Worked example with crystals of space group P4mm that contain oxygen and their formation energy and lattice parameter a

For this exercise we took 8 crystals of space group P4mm that contain oxygen and calculated their formation energy and lattice parameter a with PBE+D3(BJ), using Quantum ESPRESSO 7.5. The results are in the table.

\begin{tabular}{lrr}
\hline
crystal & formation energy (eV/atom) & a (Å) \\
\hline
AgAsO2 & -0.3871 & 3.6530 \\
LiGaO2 & -1.5696 & 3.7815 \\
AgSbO2 & -0.6415 & 3.8104 \\
CuSnO2 & -0.7940 & 3.8360 \\
MgSnO2 & -1.7806 & 3.8643 \\
ZnSnO2 & -1.1304 & 3.8835 \\
CdSnO2 & -1.0055 & 3.9498 \\
AgBiO2 & -0.6014 & 4.0721 \\
\hline
\end{tabular}

Sorting the crystals by lattice parameter a did not put the formation energy in any clear order.